### Calculated density and volume per atom of crystals of space group Cmmm

Calculations with the unnamed plane-wave code at the PBE level furnish the density and volume per atom of the 9 crystals of space group Cmmm collected in the following table. The mean atomic mass is not a result of the calculations but follows directly from the chemical formula.

```
crystal  density (g/cm³)  volume per atom (Å³)  mean atomic mass (u)
ZnTe3O             6.196                  24.9                    93
SbSe4              4.684                  31.0                    88
Bi2H3              7.483                  18.7                    84
GeSn2N2            4.336                  25.9                    68
HgSi4              5.410                  19.2                    63
Ge2N               4.802                  18.4                    53
Sc2GaS             3.257                  24.4                    48
B2Se               4.825                  11.5                    34
AlH2               1.799                   8.9                    10
```

No crystal in the table exceeds SbSe4 in volume per atom (31.0 Å³), and none falls below AlH2 (8.9 Å³). A larger volume per atom tends to accompany a higher mean atomic mass in this table. Compare Sc2GaS with Bi2H3. With 24.4 Å³ against 18.7 Å³, Sc2GaS has a larger volume per atom, yet its mean atomic mass of 48 u is lower than the 84 u of Bi2H3. The densities given here are likely to be slightly low, since PBE usually yields volumes a little larger than measured.